Results for hydrogen interstitials in crystals that contain lithium: defect formation energy and maximum shift of a host atom

Listed below are the defect formation energy and maximum shift of a host atom of 12 hydrogen interstitials in crystals that contain lithium, as calculated with PBEsol in VASP.

```
crystal    crystal structure                            defect  defect formation energy (eV)  max. shift of a host atom (Å)
LiAlO2              P4_12_12  H interstitial, cell of 33 atoms                         3.250                          0.353
RbLiSe                P4/nmm  H interstitial, cell of 25 atoms                         2.012                          0.044
Li2S            antifluorite  H interstitial, cell of 49 atoms                         1.936                          0.029
Li5SbO5                 C2/m  H interstitial, cell of 45 atoms                         1.738                          0.317
LiMgN                   Pnma  H interstitial, cell of 25 atoms                         1.721                          0.343
LiCoO2                  R-3m  H interstitial, cell of 29 atoms                         1.419                          0.278
LiTaO3                   R3c  H interstitial, cell of 41 atoms                         1.169                          1.079
LiMnO2                  Fddd  H interstitial, cell of 33 atoms                         1.130                          0.390
Li2TaNbO6                 R3  H interstitial, cell of 41 atoms                         0.941                          0.264
LiHg               CsCl type  H interstitial, cell of 33 atoms                         0.449                          0.299
Li3Pb                  Fm-3m  H interstitial, cell of 33 atoms                         0.298                          0.158
CaLi2            cubic Laves  H interstitial, cell of 25 atoms                        -0.618                          0.145
```

- Of all crystals here, the H interstitial in Li2S comes out with the smallest maximum shift of a host atom, 0.029 Å. At the other end is the H interstitial in LiTaO3, with 1.079 Å.
- In this table, the defect formation energy and the maximum shift of a host atom show no clear relation.
- The 6 crystals that contain oxygen have a mean maximum shift of a host atom of 0.447 Å, while the others average 0.170 Å.